## Calculated formation energy, volume per atom and density of crystals that contain zirconium

For 7 crystals that contain zirconium we ran SCAN calculations in GPAW. The table shows the resulting formation energy, volume per atom and density.

```
crystal,structure,formation energy (eV/atom),volume per atom (Å³),density (g/cm³)
ZrHf,CsCl type,0.1412,21.963,10.2
ZrCu2Au,Heusler,-0.3834,15.020,11.5
MgZrTlIr,F-43m,-0.4192,17.798,11.9
ZrC,zinc blende,-0.4532,16.297,5.3
MgZrInIr,F-43m,-0.6677,17.565,10.0
ZrPtGe,half-Heusler,-1.3378,19.067,10.4
ZrP,P6_3/mmc,-1.5639,18.585,5.5
```

Knowing the formation energy of one of these crystals tells you little about its volume per atom. The largest volume per atom in the table belongs to ZrHf (21.963 Å³). The smallest volume per atom belongs to ZrCu2Au (15.020 Å³).